Calculated density and mean nearest-neighbour distance of crystals of space group R-3m

Listed are 8 crystals of space group R-3m together with their density and mean nearest-neighbour distance. The values were calculated in MACE with MACE-MPA-0. The mean atomic mass in the table is not a result of the calculations but follows directly from the chemical formula.

```
crystal   density (g/cm³)  mean nearest-neighbour distance (Å)  mean atomic mass (u)
CaAg4As2            7.277                                2.772                    89
Ti2MnB6             4.879                                1.923                    24
Al3InN4             5.468                                2.096                    31
B                   2.503                                1.721                    11
Co2Ni3O5            6.303                                2.128                    37
HoScSb2             6.866                                2.989                   113
ZrTaC2             10.235                                2.269                    74
KInS2               3.685                                2.812                    55
```

With 10.235 g/cm³, ZrTaC2 shows the highest density of the set, while B, with 2.503 g/cm³, shows the lowest. Taken as a whole, the data suggest that a higher density is usually accompanied by a higher mean atomic mass. An exception is Al3InN4 compared with KInS2: its density is higher, 5.468 g/cm³ against 3.685 g/cm³, yet its mean atomic mass, 31 u, is lower than the 55 u of KInS2. KInS2 has heavier atoms than Al3InN4 and is nevertheless less dense. The explanation lies in the space they occupy, with a volume per atom of 24.563 Å³ compared with 9.559 Å³.